Computed density of states near the Fermi level and work function for films with (11-20) faces

We calculated the density of states near the Fermi level and work function of 18 films with (11-20) faces with PBEsol, using GPAW, and collect the results here. Structure relaxation had been done separately, with PBE.

```
crystal           crystal structure                     film  DOS within 0.2 eV of the Fermi level (states/eV per atom)  work function (eV)
Si2GeC(11-20)                   R3m                    6.8 Å                                                      0.282                4.52
WSiC2(11-20)                 P6_3mc                    7.8 Å                                                      0.294                4.75
SnGeSiC(11-20)                  R3m                    9.4 Å                                                      0.326                4.48
MgAl(11-20)                    R-3m                    9.2 Å                                                      0.394                3.58
HfSi(11-20)               NiAs type                   13.1 Å                                                      0.401                4.39
TaN(11-20)                        –  10 Å, Ta at the surface                                                      0.428                4.49
VB2(11-20)                   P6/mmm                    4.5 Å                                                      0.517                5.45
MoN(11-20)                  WC type                    5.7 Å                                                      0.518                4.49
CdSnSb2(11-20)                  R3m                    7.1 Å                                                      0.550                4.66
VN(11-20)                   WC type                    8.2 Å                                                      0.644                4.13
HfGa(11-20)                 WC type                    6.2 Å                                                      0.657                3.37
YGa2(11-20)                  P6/mmm                    6.3 Å                                                      0.824                4.24
CuPt(11-20)                    R-3m                    8.2 Å                                                      0.833                4.99
TaVC(11-20)                    P3m1                    6.1 Å                                                      1.009                3.67
CoCu(11-20)                 WC type                    6.2 Å                                                      1.087                4.00
Co2NiSiGe(11-20)              P-6m2                    7.6 Å                                                      1.101                4.87
ZrTe(11-20)                 WC type                    3.8 Å                                                      1.415                4.20
CoPt(11-20)                    R-3m                    4.1 Å                                                      1.630                5.06
```

The density of states near the Fermi level spans from 0.282 states/eV per atom for Si2GeC(11-20) to 1.630 states/eV per atom for CoPt(11-20). Sorting the crystals by work function does not put them in any recognizable order of density of states near the Fermi level. The work function of VN(11-20) (4.13 eV) is close to that of ZrTe(11-20) (4.20 eV), yet their density of states near the Fermi level differs clearly, at 0.644 states/eV per atom and 1.415 states/eV per atom. The 3 crystals that contain cobalt have a mean density of states near the Fermi level of 1.273 states/eV per atom, and the others one of 0.606 states/eV per atom.